# Formation energy, maximum zone-centre phonon frequency without LO shift and band gap computed for crystals that contain lithium

This file covers 11 crystals that contain lithium. Their formation energy, maximum zone-centre phonon frequency without LO shift and band gap are results of calculations with WC in SIESTA, not measured values. The mean atomic mass is not a calculated result. It follows directly from the chemical formula. The band gaps in this set were obtained with WC, which usually gives values smaller than those measured.

```
crystal     structure  mean atomic mass (u)  formation energy (eV/atom)  max. phonon at Γ, no LO shift (cm⁻¹)  band gap (eV)
Li2TaSe2        P-4m2                 70.55                     −0.4224                                   520           0.00
LiInO          P4/mmm                 45.92                     −1.1914                                   382           0.00
Li2NbSe2        P-4m2                 52.95                     −0.5631                                   410           0.00
CaLiSn          P-6m2                 55.24                     −0.6390                                   365           0.00
Li2La     cubic Laves                 50.93                      0.1133                                   373           0.00
CaLiSb         P4/nmm                 56.26                     −0.9913                                   394           0.83
NaLiS2       P6_3/mmc                 23.51                     −0.9821                                   464           0.84
Li2P2C         I4/mmm                 17.57                      0.0820                                  1210           0.89
CsLi3S2         P-3m1                 36.31                     −1.0689                                   681           2.59
LiNbO3            R-3                 29.57                     −2.6843                                   769           3.84
Li2CN2         I4/mmm                 10.78                     −0.7352                                  2040           3.87
```

Li2CN2 shows the highest maximum zone-centre phonon frequency without LO shift in the set, 2040 cm⁻¹, while CaLiSn shows the lowest, 365 cm⁻¹. A larger band gap goes, for most of the crystals, with a higher maximum zone-centre phonon frequency without LO shift. One case that departs from this is CaLiSb, whose band gap of 0.83 eV exceeds the 0.00 eV of Li2TaSe2, while its maximum zone-centre phonon frequency without LO shift of 394 cm⁻¹ is lower than the 520 cm⁻¹ of Li2TaSe2. A similar band gap does not imply a similar maximum zone-centre phonon frequency without LO shift: LiNbO3 (3.84 eV, 769 cm⁻¹) and Li2CN2 (3.87 eV, 2040 cm⁻¹) are an example.